# Rhodium-doped crystals: change in volume per atom and density of states near the Fermi level

PBE calculations in VASP 6.6.1 gave the change in volume per atom and density of states near the Fermi level listed here for 7 rhodium-doped crystals.

| crystal | crystal structure | defect | change in volume (%) | DOS within 0.4 eV of the Fermi level (states/eV per atom) |
|---|---|---|---|---|
| LiAg2Sn | Heusler | Rh-doped, cell of 32 atoms | −1.53 | 0.277 |
| PtTeSe | P-3m1 | Rh-doped, cell of 24 atoms | −0.50 | 0.393 |
| Cu3Pt | Cu3Au type | Rh-doped, cell of 32 atoms | 0.67 | 0.504 |
| Al6Co2Ni3Ir | I4/mmm | Rh-doped, cell of 24 atoms | 0.79 | 0.523 |
| Al2CoMo | P4/mmm | Rh-doped, cell of 32 atoms | −0.55 | 0.640 |
| YNi2 | cubic Laves | Rh-doped, cell of 24 atoms | 0.99 | 0.741 |
| FeCo | R-3m | Rh-doped, cell of 32 atoms | 1.14 | 1.181 |

The change in volume per atom mostly rises with the density of states near the Fermi level: a higher density of states near the Fermi level tends to come with a larger change in volume per atom. The trend fails for Rh-doped Al2CoMo against Rh-doped Cu3Pt. With the higher density of states near the Fermi level (0.640 states/eV per atom against 0.504 states/eV per atom), Rh-doped Al2CoMo has the smaller change in volume per atom (−0.55 % against 0.67 %). The largest change in volume per atom belongs to Rh-doped FeCo (1.14 %), the smallest to Rh-doped LiAg2Sn (−1.53 %).